# Computed transverse speed of sound and Poisson's ratio: crystals that contain magnesium

Each row of the table below is one of 15 crystals that contain magnesium. The columns give the transverse speed of sound and Poisson's ratio, which we calculated with MACE-MPA-0 in MACE.

```
crystal	structure	transverse speed of sound (km/s)	Poisson's ratio
Mg4Se3S	Pm-3m	3.397	0.2193
Mg2SiGeO6	R3	4.975	0.2496
MgZnO2	P4/mmm	4.142	0.2757
Mg2SiSnN4	I-4	4.219	0.2759
Na2MgSiO4	C222_1	3.592	0.2934
MgTe	NiAs type	2.169	0.3005
MgHfTa2O8	P2	2.975	0.3042
MgHf4ZnO10	Amm2	2.803	0.3119
Mg2Zn2Te3Se	R3m	1.954	0.3228
MgZn4CdO6	Cmmm	3.076	0.3290
MgCdGe2As4	I-4	2.057	0.3397
Mg2Pt	antifluorite	1.870	0.3404
MgSiAsP	I2_12_12_1	3.037	0.3412
Mg4TeS3	Pm	2.523	0.3441
MgZn3Cd4O8	P1	2.216	0.3781
```

When we sorted the crystals by transverse speed of sound, the Poisson's ratio mostly went the other way: where the transverse speed of sound was higher, the Poisson's ratio was usually lower. The trend breaks for MgSiAsP and MgTe. Although the transverse speed of sound of MgSiAsP is higher (3.037 km/s, compared with 2.169 km/s for MgTe), the Poisson's ratio of MgSiAsP is higher (0.3412, compared with 0.3005). Among the crystals, 4 contain silicon. Their mean transverse speed of sound was 3.956 km/s, while the others had a mean transverse speed of sound of 2.653 km/s.

It is worth keeping in mind that these calculations said nothing about whether every crystal here can be made. Some are known only on paper.